Maximum shift of a host atom and maximum atomic spin moment for a set of point defects in crystals that contain aluminium

The maximum shift of a host atom and maximum atomic spin moment in this table were calculated for 9 point defects in crystals that contain aluminium with PBEsol. The calculations were run in VASP.

```
crystal     crystal structure                                                                  defect  max. shift of a host atom (Å)  max. spin moment of an atom (μB)
Al3InP4                 P-43m                                             P vacancy, cell of 31 atoms                          0.790                               0.0
Al2InBP4                   Cm                               P vacancy (site 3 of 4), cell of 31 atoms                          0.694                               0.1
YAlO3                    Imma                                       Li interstitial, cell of 41 atoms                          0.447                               0.2
AlIn3O6                    R3                              In vacancy (site 2 of 3), cell of 39 atoms                          0.353                               0.4
Al2AsP                    R3m  As vacancy, +1.2% biaxial strain in the (0001) plane, cell of 27 atoms                          0.335                               0.1
Al3In5N8                   Cm                              In vacancy (site 3 of 5), cell of 31 atoms                          0.182                               0.5
Al5Co2               P6_3/mmc             Co-on-Al antisite (next to 8 Al and 4 Co), cell of 28 atoms                          0.155                               1.0
BaAl9FeNi               P-6m2             Fe-on-Al antisite (next to 8 Al and 2 Fe), cell of 24 atoms                          0.095                               2.5
Al4Co2NiIr               Pmm2                                     Co-on-Ni antisite, cell of 32 atoms                          0.019                               0.3
```

The maximum shift of a host atom is largest for the P vacancy in Al3InP4 and smallest for the Co-on-Ni antisite in Al4Co2NiIr, with values of 0.790 Å and 0.019 Å. As a rule, though with some exceptions, the crystals with the larger maximum atomic spin moments have the smaller maximum shifts of a host atom. The In vacancy in Al3In5N8 goes against this trend. Its maximum atomic spin moment is larger than that of the Co-on-Ni antisite in Al4Co2NiIr, 0.5 μB against 0.3 μB. Yet its maximum shift of a host atom is larger, 0.182 Å against 0.019 Å. Averaged over the 3 crystals that contain phosphorus, the maximum shift of a host atom is 0.606 Å, compared with 0.208 Å for the rest.